Work function and surface energy of films with (001) faces

Using VASP with PBEsol, the work function and surface energy were calculated for 14 films with (001) faces. The table shows the results.

```
crystal        crystal structure    film  work function (eV)  surface energy (J/m²)
HfCuGe(001)               I4/mmm  13.3 Å                3.47                   1.96
Ta2VSi6(001)                C222  13.0 Å                4.05                   2.58
Pb(001)                      fcc   9.8 Å                4.11                   0.39
Al(001)                      fcc   8.0 Å                4.31                   1.14
NbV2Si6(001)                C222  19.2 Å                4.34                   2.46
InBi(001)                 P4/nmm  14.6 Å                4.35                   0.30
Co2Ru(001)                  C2/m  11.4 Å                4.52                   3.79
FeCoP(001)                  Pnma   6.5 Å                4.61                   2.41
CoSbS(001)                  Pbca  17.3 Å                4.61                   0.88
CrFeSi2(001)                P2_1  13.5 Å                4.72                   2.98
CrF2(001)                 P2_1/c   4.7 Å                4.86                   0.77
W2Mo(001)                   Fmmm  20.0 Å                4.89                   3.48
Ni2CuRu2(001)               C2/m   5.4 Å                5.02                   3.68
Au8Pt(001)                I4/mmm   8.1 Å                5.24                   1.30
```

No clear connection between work function and surface energy appears among the crystals listed. Of all the crystals listed, Au8Pt(001) has the largest work function (5.24 eV) and HfCuGe(001) the smallest (3.47 eV). The work function of Ta2VSi6(001) (4.05 eV) is close to that of Pb(001) (4.11 eV). Their surface energy, however, differs clearly: 2.58 J/m² for Ta2VSi6(001), 0.39 J/m² for Pb(001).